Crystals that contain phosphorus: elastic constant C12, transverse speed of sound, Poisson's ratio and longitudinal speed of sound

Listed here are 8 crystals that contain phosphorus with their elastic constant C12, transverse speed of sound, Poisson's ratio and longitudinal speed of sound. All values were calculated with MACE-MPA-0 in MACE 0.3.16.

| crystal | C12 (GPa) | transverse speed of sound (km/s) | Poisson's ratio | longitudinal speed of sound (km/s) |
|---|---|---|---|---|
| CsP2 (cubic Laves) | 15 | 2.352 | 0.2910 | 4.3 |
| In3AgP2Se2 (P-4m2) | 27 | 1.861 | 0.3462 | 3.8 |
| In5P4N (R3m) | 51 | 2.424 | 0.3239 | 4.7 |
| MgCu4P2 (P4_2/mnm) | 81 | 2.385 | 0.3555 | 5.0 |
| Al3PN2 (P3m1) | 87 | 4.783 | 0.2987 | 8.9 |
| Ba2SbPO6 (Fm-3m) | 107 | 2.777 | 0.3335 | 5.6 |
| YOs4P12 (Im-3) | 109 | 3.711 | 0.2720 | 6.6 |
| Ni2GeP (P-6m2) | 125 | 2.513 | 0.3523 | 5.3 |

Where the elastic constant C12 is higher, the longitudinal speed of sound is in most cases higher too. One case against the tendency: Ni2GeP, with a higher elastic constant C12 than Al3PN2 (125 GPa against 87 GPa), has a longitudinal speed of sound of 5.3 km/s, which is lower than the 8.9 km/s of Al3PN2.